### Table of density and volume per atom for crystals of two elements

Here you find calculated density and volume per atom for 13 crystals of two elements. The method is PBEsol, and the program is VASP. The mean atomic mass does not come from the calculations. You can get it from the formula alone.

```
crystal   structure  density (g/cm³)  mean atomic mass (u)  volume per atom (Å³)
PtRu3         P-6m2             15.0                 124.6                  13.8
GaBi      NiAs type              9.0                 139.4                  25.7
Fe3Ge    Cu3Au type              8.7                  60.0                  11.5
AlCu7          R-3m              8.3                  59.0                  11.8
Ru2Si3        P-4c2              7.0                  57.3                  13.6
Ti3O2          R-3c              5.4                  35.1                  10.9
Y5Si3      P6_3/mcm              4.6                  66.1                  23.9
LiZn      CsCl type              4.3                  36.2                  14.0
MnP4         I4/mmm              4.2                  35.8                  14.2
Si3P4         I-43d              2.7                  29.7                  18.0
SiO2         Pna2_1              2.2                  20.0                  15.2
Cs3Rb         Fm-3m              2.0                 121.0                 101.9
MgBe3         P-6m2              1.8                  12.8                  11.5
```

Crystals with a higher density tend to have a higher mean atomic mass as well. Take Ti3O2 and Cs3Rb. The density of Ti3O2 is higher (5.4 g/cm³ vs. 2.0 g/cm³), but its mean atomic mass is lower (35.1 u vs. 121.0 u). This goes against the trend.

Cs3Rb is less dense than Ti3O2 because its atoms take up more room (101.9 Å³ against 10.9 Å³). This outweighs their higher mass. Density is mean atomic mass divided by volume per atom. The density is highest for PtRu3 (15.0 g/cm³) and lowest for MgBe3 (1.8 g/cm³).